## Crystals of space group Cm: calculated band gap and formation energy

The table below lists the band gap and formation energy of 10 crystals of space group Cm, which I calculated with PBEsol in Quantum ESPRESSO. Mean atomic mass is fixed by the formula, so it is not a result of these calculations.

| crystal | band gap (eV) | formation energy (eV/atom) | mean atomic mass (u) |
|---|---|---|---|
| Zr3HfTi2N4 | 0.000 | -1.51 | 60 |
| Cs2NaLiH4O4 | 2.859 | -1.35 | 30 |
| Sc3GaInN5 | 1.012 | -1.22 | 39 |
| MgZn2CdSe4 | 1.207 | -0.76 | 73 |
| Ir8Si7Ge | 0.000 | -0.68 | 113 |
| Al2GaP3 | 1.461 | -0.52 | 36 |
| Cd5PbTeSe5 | 1.046 | -0.46 | 108 |
| Ga5BP6 | 1.070 | -0.34 | 45 |
| Al2In4As5P | 0.360 | -0.27 | 77 |
| AlIn4As3N2 | 0.000 | -0.02 | 74 |

Mean band gap: 0.337 eV for the 3 crystals that contain nitrogen, 1.143 eV for the others. Sorting the table by band gap puts most crystals in roughly the reverse order by mean atomic mass, so a larger band gap usually means a lower mean atomic mass. One exception is Cd5PbTeSe5: its band gap is larger than that of Zr3HfTi2N4 (1.046 eV against 0.000 eV), yet its mean atomic mass is higher (108 u against 60 u). A further counterexample is MgZn2CdSe4 compared with Sc3GaInN5. The band gap of MgZn2CdSe4 is larger (1.207 eV vs. 1.012 eV), while its mean atomic mass of 73 u is higher than the 39 u I computed for Sc3GaInN5.